### Calculated formation energy and mean nearest-neighbour distance for crystals of space group Cm that contain phosphorus

Listed below are 11 crystals of space group Cm that contain phosphorus together with their formation energy and mean nearest-neighbour distance. The values come from PET-OMat-S calculations performed in UPET 0.3.1. Not every crystal considered here is necessarily one that can be made, and calculations of this kind do not settle the question. Some exist only on paper.

```
crystal        formation energy (eV/atom)  mean nearest-neighbour distance (Å)
In2AsP                            -0.2260                               2.6060
AlGa2In2As2P3                     -0.3373                               2.4448
Al2Ga2InAs2P3                     -0.4089                               2.4293
Al5InAs2P4                        -0.4999                               2.4167
Ga2AsP                            -0.3673                               2.4158
Al4SbP3                           -0.4612                               2.4138
Y2In3BP6                          -0.3898                               2.4103
Al2AsP                            -0.5471                               2.4087
Al8SbP7                           -0.5371                               2.3949
Zn3Al3As2PS3                      -0.6778                               2.3643
Al4Ga4PN7                         -0.8031                               1.9382
```

The mean nearest-neighbour distances and formation energies broadly follow each other: where the mean nearest-neighbour distance is larger, the formation energy is mostly higher too. One departure concerns Al5InAs2P4 and Y2In3BP6. The mean nearest-neighbour distance is 2.4167 Å for Al5InAs2P4 and 2.4103 Å for Y2In3BP6, while the formation energy is -0.4999 eV/atom and -0.3898 eV/atom respectively, so the formation energy of Al5InAs2P4 is lower despite the larger mean nearest-neighbour distance. Among the crystals listed, In2AsP has the highest formation energy, at -0.2260 eV/atom, while Al4Ga4PN7 has the lowest, at -0.8031 eV/atom.